This table collects calculated density of states near the Fermi level, work function and surface energy for 10 films with (110) faces. The method throughout is r2SCAN, and the program is VASP 6.6.1.

```
crystal         crystal structure    film  DOS within 0.2 eV of the Fermi level (states/eV per atom)  work function (eV)  surface energy (J/m²)
PtRu(110)                  P4/mmm   7.6 Å                                                       1.48               5.417                    2.6
Ir(110)                       fcc  12.2 Å                                                       1.24               4.965                    3.1
Ta8Au(110)                 I4/mmm   6.8 Å                                                       1.16               4.738                    3.0
TiNbCu2(110)                 P4mm   4.4 Å                                                       1.02               4.206                    2.0
Ti4Al5Ag(110)              P4/mmm   8.0 Å                                                       0.82               4.217                    1.7
TiNbAl2Ru(110)               I4mm   8.7 Å                                                       0.56               4.268                    1.9
SrSi2(110)               I4_1/amd   7.8 Å                                                       0.46               3.328                    0.7
TaMoN(110)                 P4/nmm   8.7 Å                                                       0.42               3.746                    2.5
SrCu2Sb2(110)              P4/nmm   9.0 Å                                                       0.42               4.083                    0.7
InAs(110)               rock salt   4.0 Å                                                       0.31               4.702                    0.5
```

Among these crystals the work function is largest for PtRu(110) and smallest for SrSi2(110), with values of 5.417 eV and 3.328 eV. As a rule, crystals with a higher density of states near the Fermi level also have a larger work function, though the tendency is not strict. One exception is TiNbCu2(110). Its density of states near the Fermi level is higher than that of InAs(110) (1.02 states/eV per atom against 0.31 states/eV per atom), yet its work function is smaller (4.206 eV against 4.702 eV).